**Computed values of band gap, density and mean nearest-neighbour distance for crystals of four elements**

The following table holds calculated band gap, density and mean nearest-neighbour distance for 16 crystals of four elements. The calculations used PBEsol and were run in GPAW. The column of mean atomic mass follows from the chemical formula and was not calculated.

| crystal | structure | band gap (eV) | mean atomic mass (u) | density (g/cm³) | mean nearest-neighbour distance (Å) |
|---|---|---|---|---|---|
| Sn4TeSe2S | C2/m | 0.000 | 99 | 6.186 | 2.944 |
| CdHgTeS | P4/mmm | 0.000 | 118 | 8.270 | 2.858 |
| LiMgPdSn | P4/nmm | 0.000 | 64 | 6.264 | 2.767 |
| Na4SrCS | P-6m2 | 0.000 | 32 | 2.283 | 2.703 |
| InCuAgSn | Pmn2_1 | 0.000 | 101 | 8.490 | 2.694 |
| Na2Mg2CS | P4mm | 0.668 | 23 | 2.140 | 2.443 |
| HfTiSe2S2 | C2 | 1.279 | 75 | 4.532 | 2.323 |
| Hf3TiNb2N6 | P-3m1 | 0.000 | 71 | 10.942 | 2.203 |
| YSc3AlN5 | Cm | 0.157 | 32 | 4.720 | 2.166 |
| LuY2ScO6 | P-6m2 | 3.030 | 49 | 5.930 | 2.127 |
| CaHf2PbO6 | Pmm2 | 3.243 | 70 | 8.320 | 2.113 |
| NaScHf2O6 | Pmm2 | 2.939 | 52 | 6.365 | 2.076 |
| Ca3ZrTi2O9 | P-3m1 | 2.281 | 30 | 4.079 | 2.054 |
| AlGa6InN8 | P-42m | 1.445 | 42 | 5.784 | 1.961 |
| Zr2HfSiO8 | I-42m | 4.091 | 43 | 6.784 | 1.888 |
| TaSi2BiO8 | I-4m2 | 1.583 | 48 | 6.864 | 1.744 |

- Although the mean nearest-neighbour distance of YSc3AlN5 (2.166 Å) is close to that of LuY2ScO6 (2.127 Å), their band gaps differ clearly, at 0.157 eV and 3.030 eV.
- As a tendency, the band gap is smaller in those crystals whose mean nearest-neighbour distance is larger.
- LuY2ScO6 and AlGa6InN8 depart from this pattern. The mean nearest-neighbour distance is larger for LuY2ScO6 (2.127 Å) than for AlGa6InN8 (1.961 Å), yet the band gap of LuY2ScO6, at 3.030 eV, is larger than the 1.445 eV found for AlGa6InN8.
- A mean band gap of 2.861 eV is found for the 6 crystals that contain oxygen, compared with 0.355 eV for the rest.